**Films that contain fluorine: electron affinity, minimum direct gap and ionisation energy**

Below are 17 films that contain fluorine with their electron affinity, minimum direct gap and ionisation energy. We computed them with HSE06@PBE, using GPAW. The relaxed structures come from PBEsol.

| crystal | crystal structure | film | electron affinity (eV) | minimum direct gap (eV) | ionisation energy (eV) |
|---|---|---|---|---|---|
| GaF3(10-10) | R-3c | 5.7 Å | 5.608 | 6.009 | 11.6 |
| InF3(11-20) | R-3c | 13.5 Å | 6.306 | 5.154 | 11.5 |
| CsBiF6(11-20) | R-3 | 12.0 Å | 6.076 | 5.399 | 11.4 |
| KLuF4(11-20) | R-3m | 5.8 Å | 1.735 | 8.972 | 10.5 |
| CsBrF6(11-20) | R-3 | 11.9 Å | 3.939 | 5.177 | 9.1 |
| SrCdF4(11-20) | R-3m | 4.0 Å | 2.309 | 6.604 | 8.8 |
| Li3Al3H2F10(110) | – | 9 Å, H at the surface | 1.516 | 7.396 | 8.6 |
| Li3Al3Br2F10(110) | – | 9 Å, Br at the surface | 2.387 | 5.868 | 8.2 |
| YOF(0001) | R-3m | 18.8 Å | 1.233 | 6.610 | 7.6 |
| SrPbF4(11-20) | R-3m | 8.3 Å | 1.074 | 6.159 | 7.2 |
| BaIF(100) | P4/nmm | 4.6 Å | 2.039 | 5.019 | 7.1 |
| PbClF(100) | P4/nmm | 6.1 Å | 2.629 | 4.522 | 7.0 |
| CsF(110) | rock salt | 8.4 Å | 0.658 | 6.187 | 6.8 |
| SnF2(001) | P4_12_12 | 10.3 Å | 2.332 | 3.890 | 6.2 |
| Na2HF(110) | P4/mmm | 7.0 Å | 0.695 | 4.800 | 5.3 |
| K2MgH2F2(001) | I4/mmm | 19.9 Å | 0.694 | 4.663 | 5.1 |
| Cs2HF(11-20) | R-3m | 4.3 Å | 0.622 | 3.223 | 3.8 |

Crystals with a higher ionisation energy mostly have a larger electron affinity as well. KLuF4(11-20) and PbClF(100) break the trend. With 10.5 eV, the ionisation energy of KLuF4(11-20) is higher than the 7.0 eV of PbClF(100). The electron affinity of KLuF4(11-20) is smaller, though: 1.735 eV against 2.629 eV. Crystals that contain hydrogen (4 of them) average 0.882 eV in electron affinity, the rest 2.948 eV.